Results for films that contain selenium: mean nearest-neighbour distance and minimum direct gap

Computed values of the mean nearest-neighbour distance and minimum direct gap are given for 13 films that contain selenium. We used PBEsol within GPAW.

```
crystal            crystal structure                   film  mean nearest-neighbour distance (Å)  minimum direct gap (eV)
GeSe2(110)                     I-42d                 12.2 Å                                 2.33                     1.46
ZnCdSeS(11-20)                  P3m1                  4.0 Å                                 2.33                     2.55
Zn2TeSe(11-20)                  P3m1                  6.2 Å                                 2.44                     2.16
ZnHgTeSe(11-20)                 P3m1                  4.3 Å                                 2.47                     1.99
Cd2SeS(110)                        –  9 Å, S at the surface                                 2.51                     1.37
TeSe5(100)                        C2                  5.3 Å                                 2.55                     0.84
KLiNb2Se4(11-20)               P-3m1                  8.8 Å                                 2.58                     0.71
CdSe(110)                zinc blende                 12.9 Å                                 2.59                     1.12
CdPbTeSe(11-20)                  R3m                  4.3 Å                                 2.68                     1.91
Cd5Te4Se(010)                    R3m                  6.8 Å                                 2.71                     1.47
Ge3Sn2Te3Se2(010)                 Cm                  4.2 Å                                 2.71                     0.57
Sn4Pb2Te3Se3(110)               P2/m                  3.8 Å                                 2.76                     0.25
Ge2SnTe2Se(010)                   Cm                  8.3 Å                                 2.77                     0.32
```

We observe an inverse trend between the minimum direct gap and the mean nearest-neighbour distance. Exceptions may occur. Cd5Te4Se(010) and TeSe5(100) form an exception. Cd5Te4Se(010) leads in minimum direct gap, with 1.47 eV against 0.84 eV. Its mean nearest-neighbour distance is larger nonetheless, with 2.71 Å against 2.55 Å.